### Computed distance to the site's neighbours and change in volume per atom of silver-doped crystals

The table lists 10 silver-doped crystals. For each one it gives the distance to the site's neighbours and change in volume per atom. All values were calculated with PBEsol in the unnamed code.

```
crystal,crystal structure,defect,mean distance to neighbours (Å),change in volume (%)
Cu3Pt,Cu3Au type,"Ag-doped, cell of 32 atoms",2.61,0.372
Sc4C3,I-43d,"Ag-doped, cell of 28 atoms",2.25,-0.634
HfTiO4,F-43m,"Ag-doped, cell of 24 atoms",1.98,0.715
BeAu,P2_13,"Ag-doped, cell of 32 atoms",2.54,-0.026
CuAuSn2,P3m1,"Ag-doped, cell of 36 atoms",2.77,1.220
NaLiAl2O4,C2/m,"Ag-doped, cell of 32 atoms",2.33,2.541
InCuSe2,I-42d,"Ag-doped, cell of 40 atoms",2.59,1.267
In,bcc,"Ag-doped, cell of 32 atoms",3.03,-1.275
AlCuPt2,P4/mmm,"Ag-doped, cell of 32 atoms",2.74,1.280
ZrO2,P2_1/c,"Ag-doped, cell of 24 atoms",2.21,0.974
```

Ag-doped In has the largest distance to the site's neighbours in the table, at 3.03 Å. Ag-doped HfTiO4 has the smallest, at 1.98 Å. The distance to the site's neighbours and the change in volume per atom show no clear link in this table. Ag-doped Sc4C3 and Ag-doped ZrO2 nearly match in distance to the site's neighbours (2.25 Å and 2.21 Å). Their change in volume per atom values, -0.634 % and 0.974 %, are far apart.